Results for point defects in crystals that contain lead: distance to the site's neighbours and change in volume per atom

We calculate the distance to the site's neighbours and change in volume per atom of 12 point defects in crystals that contain lead with SevenNet-l3i5 in SevenNet, and the table below gives the results.

```
crystal      crystal structure                                           defect  mean distance to neighbours (Å)  change in volume (%)
PbClF                   P4/nmm                        I-doped, cell of 24 atoms                             3.51                  5.00
SnPbTeS                    R3m                       Bi-doped, cell of 28 atoms                             3.20                  0.06
Pb4TeSe3                 Pm-3m                       Bi-doped, cell of 32 atoms                             3.11                  0.78
Mg3Pb4Se4S3                R3m                       Cl-doped, cell of 42 atoms                             3.03                  0.00
Ba2TiPbO6                Fm-3m                       Sr-doped, cell of 30 atoms                             2.93                 -0.89
Pb4TeSeS2                 P2/m                       Al-doped, cell of 32 atoms                             2.84                  0.43
ThPbI5Br                    Cc                       Ta-doped, cell of 32 atoms                             2.77                 -2.85
Sn3Pb4Se5S2               Imm2                       Al-doped, cell of 28 atoms                             2.70                 -1.25
NbCoPb                    Imm2  12.5% Fe, +3% biaxial strain in the (110) plane                             2.61                 -0.01
SiGe2Pb                  P-4m2                       Ga-doped, cell of 32 atoms                             2.52                  0.55
PbO2                      Pa-3                       In-doped, cell of 24 atoms                             2.23                 -0.38
PbTiO3                    Cmm2  25% In, −0.5% biaxial strain in the (110) plane                             2.14                  2.45
```

The distance to the site's neighbours does not follow the change in volume per atom in any clear way in this set. Ta-doped ThPbI5Br gives the smallest change in volume per atom we find in this table, -2.85 %, while I-doped PbClF gives the largest change in volume per atom, 5.00 %.